For 11 crystals that contain lithium, the elastic constant C11, Debye temperature, static permittivity and elastic constant C13 below were computed with PBE using Quantum ESPRESSO.

```
crystal   structure  C11 (GPa)  elastic Debye temperature (K)  static relative permittivity  C13 (GPa)
LiI        wurtzite      22.03                            131                          5.20      10.02
LiBr       wurtzite      29.01                            179                          4.98      13.83
LiAgF2         P3m1      51.06                            242                          9.19      35.99
LiF        wurtzite      83.74                            497                          4.58      37.55
CaLiInF6      P-31c      87.18                            368                          7.49      42.60
LiBeAs       P4/nmm     151.71                            424                         16.20      21.47
LiBeP        P4/nmm     174.01                            649                         15.15      23.85
LiNbO3          R3c     183.84                            529                         37.06      60.27
LiTaO3          R3c     223.81                            512                         43.28      77.64
Li2ZrN2       P-3m1     348.71                            773                         39.71      54.09
LiAlO2         R-3m     397.49                            894                         12.83      28.50
```

In most pairs of crystals, the one with the higher static permittivity also has the higher elastic constant C11. The trend fails for LiNbO3 against LiAlO2. With the higher static permittivity (37.06 against 12.83), LiNbO3 has the lower elastic constant C11 (183.84 GPa against 397.49 GPa). Mean static permittivity: 31.06 for the 3 crystals that contain oxygen, 12.81 for the rest.